Crystals that contain germanium compared by minimum direct gaps

The table below gives the calculated minimum direct gaps of 14 crystals that contain germanium, obtained with LDA in GPAW. Before the calculations, the structures were relaxed using rVV10. Note on the columns: the mean atomic mass is taken from the formula, not calculated.

| crystal | mean atomic mass (u) | minimum direct gap (eV) |
|---|---|---|
| GeS (Pnma) | 52.34 | 1.24 |
| Sc2Ge2O5 (P-3m1) | 35.02 | 1.09 |
| Y2Ge2O5 (P-3m1) | 44.79 | 0.92 |
| GeSe (Pnma) | 75.80 | 0.86 |
| In3GeSbS7 (P3m1) | 63.61 | 0.77 |
| Ga2Ge2O5 (P-3m1) | 40.52 | 0.75 |
| Ge4TeSeS2 (Pm) | 70.15 | 0.72 |
| Ge4Te2SeS (Pm) | 82.09 | 0.67 |
| InGe2SbTe5 (P3m1) | 113.32 | 0.56 |
| Ge7SnTe8 (Cm) | 102.99 | 0.54 |
| ScGe2SbTe5 (P3m1) | 105.55 | 0.49 |
| GeBi4Te7 (P-3m1) | 150.15 | 0.41 |
| GeBi2Sb2Te7 (P-3m1) | 135.61 | 0.23 |
| GeBi2Sb2Te7 (P3m1) | 135.61 | 0.23 |

The 3 crystals that contain bismuth have a mean minimum direct gap of 0.29 eV, against 0.78 eV for the rest. On the whole, the minimum direct gap is smaller where the mean atomic mass is higher. Compare GeS and Ga2Ge2O5: 52.34 u against 40.52 u for the mean atomic mass, but 1.24 eV against 0.75 eV for the minimum direct gap, so the minimum direct gap of GeS is larger despite its higher mean atomic mass.